Work function and density of states near the Fermi level for films with (100) faces

The following table gives work function and density of states near the Fermi level for 19 films with (100) faces. These are calculated values, obtained with GPAW at the r2SCAN level. The geometries used here are those obtained from an earlier relaxation with PBEsol.

| crystal | crystal structure | film | work function (eV) | DOS within 0.2 eV of the Fermi level (states/eV per atom) |
|---|---|---|---|---|
| NbPd3(100) | I4/mmm | 5.8 Å | 4.6 | 0.93 |
| Ca3Au(100) | Pnma | 11.7 Å | 2.8 | 0.79 |
| TaMoC2(100) | Imm2 | 7.4 Å | 4.1 | 0.68 |
| Ba2Ca3Si5(100) | – | 11 Å, Ba at the surface | 2.9 | 0.67 |
| Ta2AsP(100) | Imm2 | 5.0 Å | 4.8 | 0.59 |
| TiSi(100) | – | 7 Å, Ti at the surface | 3.9 | 0.59 |
| La2CdRh2(100) | P4/mbm | 11.4 Å | 2.5 | 0.54 |
| TiMoSi2Ge2(100) | C2 | 8.4 Å | 4.4 | 0.51 |
| TiNbNi2Si4(100) | – | 8 Å, Nb at the surface | 4.4 | 0.48 |
| TiSiGe(100) | Fdd2 | 4.9 Å | 4.8 | 0.46 |
| TaAlGa2(100) | I-4m2 | 7.6 Å | 4.5 | 0.44 |
| Si2GeC(100) | Pmn2_1 | 5.0 Å | 5.0 | 0.41 |
| Ba5Mg3In2Ge5(100) | – | 12 Å, In at the surface | 3.2 | 0.36 |
| ZrPtSi2(100) | Pmn2_1 | 8.1 Å | 4.2 | 0.35 |
| HfTiNi2Si4(100) | – | 8 Å, Hf at the surface | 4.1 | 0.34 |
| Au3Pd(100) | I4/mmm | 6.1 Å | 5.1 | 0.33 |
| HfGeTe(100) | P4/nmm | 9.6 Å | 4.5 | 0.29 |
| K2Au3(100) | Immm | 4.8 Å | 3.4 | 0.24 |
| NaAlGe(100) | P4/nmm | 10.4 Å | 3.5 | 0.15 |

The largest work function belongs to Au3Pd(100) (5.1 eV) and the smallest to La2CdRh2(100) (2.5 eV). The work function shows no clear dependence on the density of states near the Fermi level in these results. A similar density of states near the Fermi level does not guarantee a similar work function. TaMoC2(100) (0.68 states/eV per atom) and Ba2Ca3Si5(100) (0.67 states/eV per atom) have work functions of 4.1 eV and 2.9 eV respectively.